This section reports density and minimum optical phonon frequency of 10 crystals that contain niobium, computed with MACE-MPA-0 in MACE. The mean atomic mass is not a calculated quantity. It follows directly from the chemical formula.

| crystal | structure | density (g/cm³) | mean atomic mass (u) | min. optical phonon at Γ (cm⁻¹) |
|---|---|---|---|---|
| NbVO4 | P-4m2 | 5.6 | 34.64 | 72.2 |
| Nb4VAlN6 | P3m1 | 7.2 | 44.47 | 48.5 |
| NbSi4Ge2C3 | P3m1 | 4.6 | 38.65 | 25.6 |
| Hf3NbO8 | P-4m2 | 9.4 | 63.03 | −40.0 |
| NbO2 | rutile | 5.7 | 41.63 | 98.8 |
| Na2Nb2Te3O3 | R3m | 5.1 | 66.26 | −72.7 |
| NbPtSi | half-Heusler | 9.8 | 105.36 | 183.0 |
| TaNb3C4 | Imm2 | 9.0 | 63.46 | 114.3 |
| NbAlW | P-6m2 | 10.1 | 101.24 | −150.5 |
| NbAlO4 | Pnc2 | 4.8 | 30.65 | 124.7 |

Of the crystals listed, NbPtSi has the highest minimum optical phonon frequency, at 183.0 cm⁻¹, and NbAlW the lowest, at −150.5 cm⁻¹. Sorting the crystals by minimum optical phonon frequency gives no systematic ordering of the mean atomic mass.

Phonon frequencies are tabulated with imaginary values given a negative sign. Where a negative frequency appears, the structure is not stable in the form considered.